# Distance to the site's neighbours and change in volume per atom in a set of point defects in crystals that contain chlorine

The following table gives the distance to the site's neighbours and change in volume per atom for 15 point defects in crystals that contain chlorine. The values are results of SevenNet-l3i5+D3(BJ) calculations run in SevenNet 0.13.0.

| crystal | crystal structure | defect | mean distance to neighbours (Å) | change in volume (%) |
|---|---|---|---|---|
| CaCl2 | R-3m | S-doped, cell of 48 atoms | 2.67 | -4.98 |
| HfNCl | R-3m | 25% O, +1.6% biaxial strain in the (0001) plane | 2.42 | -4.56 |
| Ca2H2BrCl | P4mm | S-doped, cell of 24 atoms | 2.81 | -1.61 |
| LiBiCl6 | R-3 | Zn-doped, cell of 32 atoms | 2.48 | -0.61 |
| Zn2NCl | P3m1 | 11.1% C, +2% biaxial strain in the (0001) plane | 2.08 | 0.89 |
| LiAg3Cl4 | P-43m | 16.7% Mg | 2.38 | 0.93 |
| Cs4ZnCl6 | Im-3m | Br-doped, cell of 33 atoms | 3.52 | 0.99 |
| K2NaCl3 | P-3m1 | Rb-doped, cell of 24 atoms | 3.18 | 1.44 |
| MgZnCl4 | C2/m | 25% Ga | 2.45 | 1.58 |
| Cd2PCl | P3m1 | 8.33% Bi | 2.67 | 2.75 |
| HfTiCl8 | P2 | I-doped, cell of 30 atoms | 2.85 | 2.92 |
| BeCl2 | Ibam | 5% Te | 2.39 | 4.34 |
| ZnCl2 | P4_2/nmc | Sb-doped, cell of 24 atoms | 2.66 | 4.36 |
| Li6BrCl5 | P2/m | Te-doped, cell of 24 atoms | 2.71 | 6.13 |
| MgCl2 | CdI2 type | Na-doped, cell of 27 atoms | 2.71 | 6.70 |

For the crystals considered here, the change in volume per atom and the distance to the site's neighbours vary largely independently of each other. The crystals Br-doped Cs4ZnCl6 and Zn2NCl with 11.1% C mark the two ends of the range in distance to the site's neighbours, with 3.52 Å and 2.08 Å, respectively.